Using VASP with revTPSS, the band gaps were calculated for 8 crystals of space group C2/m. The table shows the results. Before these calculations, the structures had been relaxed with another method, PBE+D3(BJ). One column is not a calculated result: the mean atomic mass, which is fixed by the formula.

| crystal | mean atomic mass (u) | band gap (eV) |
|---|---|---|
| Bi4TeSe5 | 136 | 0.31 |
| Bi2Sb2Te3S3 | 114 | 0.16 |
| Bi4TeS5 | 112 | 0.68 |
| ZrHfS4 | 66 | 0.75 |
| InAgCl4 | 61 | 1.94 |
| ZnSnO3 | 46 | 1.58 |
| TiZnO3 | 32 | 3.03 |
| ZnSiO3 | 28 | 2.64 |

On the whole, the band gap is smaller where the mean atomic mass is higher. Bi4TeSe5 goes against this tendency. Its mean atomic mass is higher than that of Bi2Sb2Te3S3 (136 u against 114 u), yet its band gap, 0.31 eV, is larger than the 0.16 eV of Bi2Sb2Te3S3. TiZnO3 has the largest band gap in the table, 3.03 eV, and Bi2Sb2Te3S3 the smallest, 0.16 eV. Grouping the crystals helps here: the 3 that contain oxygen have a mean band gap of 2.42 eV, the rest a mean of 0.77 eV.